Calculations with PBEsol in VASP supplied the band gap and lattice thermal conductivity at 300 K shown here for 8 crystals of space group Imm2 that contain phosphorus.

| crystal | band gap (eV) | lattice thermal conductivity at 300 K (W/(m K)) |
|---|---|---|
| AlGa2P3 | 1.473 | 47 |
| Ga3P2N | 0.276 | 44 |
| GaIn2P3 | 0.808 | 40 |
| Al2InP3 | 1.423 | 29 |
| CuSi2P3 | 0.000 | 26 |
| In5As4P | 0.000 | 21 |
| AgSi2P3 | 0.000 | 12 |
| AuSi2P3 | 0.000 | 8 |

Across the table, band gap mostly increases along with lattice thermal conductivity at 300 K, so a higher lattice thermal conductivity at 300 K tends to mean a larger band gap. Ga3P2N and Al2InP3 run against this tendency: Ga3P2N has the higher lattice thermal conductivity at 300 K of the two (44 W/(m K) against 29 W/(m K)), yet its band gap is smaller (0.276 eV against 1.423 eV). Splitting the table, the 3 crystals that contain silicon average 0.000 eV in band gap, while the others average 0.796 eV.